Band gap, formation energy and mean nearest-neighbour distance for crystals that contain lutetium

We calculated the band gap, formation energy and mean nearest-neighbour distance of 10 crystals that contain lutetium at the r2SCAN level with the unnamed code. The values are listed in the table below. The mean atomic mass listed in the table is not a calculated quantity but follows directly from the chemical formula.

| crystal | structure | band gap (eV) | mean atomic mass (u) | formation energy (eV/atom) | mean nearest-neighbour distance (Å) |
|---|---|---|---|---|---|
| LuWO4 | Cmmm | 0.0 | 70.5 | -2.820 | 1.990 |
| LuScB2O6 | R-3 | 5.0 | 33.8 | -3.305 | 1.538 |
| LiLuRhSb | F-43m | 0.8 | 101.6 | -0.906 | 2.828 |
| Lu3NbO7 | Cmcm | 3.1 | 66.3 | -3.565 | 2.063 |
| Lu4SeS3 | Pm-3m | 0.0 | 109.4 | -1.998 | 2.713 |
| LuAlO3 | R-3c | 6.0 | 50.0 | -3.560 | 1.944 |
| Lu2CuO4 | I4/mmm | 0.0 | 68.2 | -2.900 | 2.071 |
| LuPO4 | I4_1/amd | 6.9 | 45.0 | -3.266 | 1.660 |
| Lu4Se3S | Pm-3m | 0.0 | 121.1 | -1.836 | 2.774 |
| LuPd2Sn | Heusler | 0.0 | 126.6 | -0.903 | 2.886 |

On the whole, the band gap tends to be smaller where the mean atomic mass is higher. LiLuRhSb and Lu2CuO4 depart from this trend: LiLuRhSb has the higher mean atomic mass (101.6 u against 68.2 u), yet its band gap is larger (0.8 eV against 0.0 eV).